The table below lists defect formation energy, outward shift of the neighbours and maximum shift of a host atom for 10 selenium vacancies. These are calculated values, obtained with MACE-MPA-0+D3(BJ) using MACE.

| crystal | crystal structure | defect | defect formation energy (eV) | mean outward shift of neighbours (Å) | max. shift of a host atom (Å) |
|---|---|---|---|---|---|
| HfSeS | P3m1 | Se vacancy (site 2 of 3), cell of 35 atoms | 3.3 | 0.13 | 0.138 |
| Ga2TeSe | P-6m2 | Se vacancy, cell of 31 atoms | 3.0 | -0.07 | 0.075 |
| Al6Se5S | Cm | Se vacancy (site 1 of 5), cell of 35 atoms | 2.9 | -0.39 | 0.451 |
| Mo2TeSeS2 | P3m1 | Se vacancy, cell of 23 atoms | 2.8 | -0.02 | 0.077 |
| In8Se5S3 | Pm | Se vacancy (site 1 of 5), cell of 31 atoms | 2.4 | -0.33 | 0.359 |
| BiSbTe2Se | C2/m | Se vacancy, cell of 29 atoms | 1.9 | -0.14 | 0.213 |
| Sn2SeS3 | Cm | Se vacancy (site 2 of 2), cell of 23 atoms | 1.5 | -0.02 | 0.708 |
| InSe | P6_3/mmc | Se vacancy, +1.5% biaxial strain in the (0001) plane, cell of 31 atoms | 1.5 | -0.32 | 0.322 |
| GaSe | R3m | Se vacancy (site 1 of 2), cell of 27 atoms | 1.4 | -0.43 | 0.467 |
| SnSeS | P3m1 | Se vacancy (site 2 of 2), cell of 23 atoms | 1.4 | 0.04 | 0.536 |

In most cases, a crystal whose maximum shift of a host atom is larger has a defect formation energy that is lower. An example that does not fit is the Se vacancy in Al6Se5S against the Se vacancy in BiSbTe2Se: 0.451 Å against 0.213 Å in maximum shift of a host atom, but 2.9 eV against 1.9 eV in defect formation energy, so the defect formation energy of the Se vacancy in Al6Se5S is higher. The defect energies are for neutral defects, with atoms exchanged with the pure elements.